For each of 9 crystals of space group C2/m, we calculated the bulk modulus, formation energy and longitudinal speed of sound with SevenNet-l3i5, using SevenNet 0.13.0.

```
crystal    bulk modulus (GPa)  formation energy (eV/atom)  longitudinal speed of sound (km/s)
Ba2SO5                  33.58                      -2.294                                3.34
Hf5MnAs4               125.53                      -0.839                                4.08
Ca2BiSbO6              127.55                      -2.041                                5.74
FeRu5Sn6               130.60                      -0.094                                4.46
Hf4ZnPt                132.47                      -0.475                                3.55
ZrHfO4                 179.48                      -3.445                                6.08
Ta6Nb                  193.77                      -0.003                                3.79
CuIr                   194.98                       0.424                                4.01
CoPd2Rh                196.47                       0.111                                5.12
```

Sorting the table by bulk modulus shows the formation energy mostly increasing along with it. ZrHfO4 goes against the trend when set beside Hf5MnAs4. Its bulk modulus is higher, 179.48 GPa against 125.53 GPa, while its formation energy is lower, -3.445 eV/atom against -0.839 eV/atom. ZrHfO4 and CuIr mark the lower and upper limits of the formation energy, with -3.445 eV/atom and 0.424 eV/atom respectively. For the other crystals the mean formation energy is -0.146 eV/atom, whereas the 3 crystals that contain oxygen average -2.593 eV/atom.